Covered here: 8 crystals that contain phosphorus, each with its band gap, density and effective hole mass as calculated by RPBE+D3 in GPAW.

```json
[
  {"crystal": "SnPbP2", "structure": "P3m1", "band gap (eV)": 0.66, "density (g/cm³)": 5.046, "hole mass (mₑ)": 0.480},
  {"crystal": "InP", "structure": "zinc blende", "band gap (eV)": 0.64, "density (g/cm³)": 4.638, "hole mass (mₑ)": 0.127},
  {"crystal": "CaZn2P2", "structure": "P-3m1", "band gap (eV)": 0.97, "density (g/cm³)": 4.015, "hole mass (mₑ)": 0.232},
  {"crystal": "GaP", "structure": "zinc blende", "band gap (eV)": 1.68, "density (g/cm³)": 3.970, "hole mass (mₑ)": 0.207},
  {"crystal": "AlGaInP3", "structure": "Cm", "band gap (eV)": 1.65, "density (g/cm³)": 3.756, "hole mass (mₑ)": 0.266},
  {"crystal": "GaAlP2", "structure": "P-4m2", "band gap (eV)": 1.72, "density (g/cm³)": 3.158, "hole mass (mₑ)": 0.290},
  {"crystal": "BP", "structure": "zinc blende", "band gap (eV)": 1.27, "density (g/cm³)": 2.959, "hole mass (mₑ)": 0.280},
  {"crystal": "Li3PS4", "structure": "I-42m", "band gap (eV)": 2.91, "density (g/cm³)": 1.948, "hole mass (mₑ)": 1.303}
]
```

Density and band gap tend to move in opposite directions here: where the density is higher, the band gap is usually smaller. Consider GaP and BP. Although the density of GaP is higher (3.970 g/cm³ against 2.959 g/cm³), its band gap is larger: 1.68 eV against 1.27 eV. At 5.046 g/cm³, the density of SnPbP2 is the highest listed. Li3PS4 sits at the other end with 1.948 g/cm³.

Measured band gaps are usually larger than those calculated with RPBE+D3.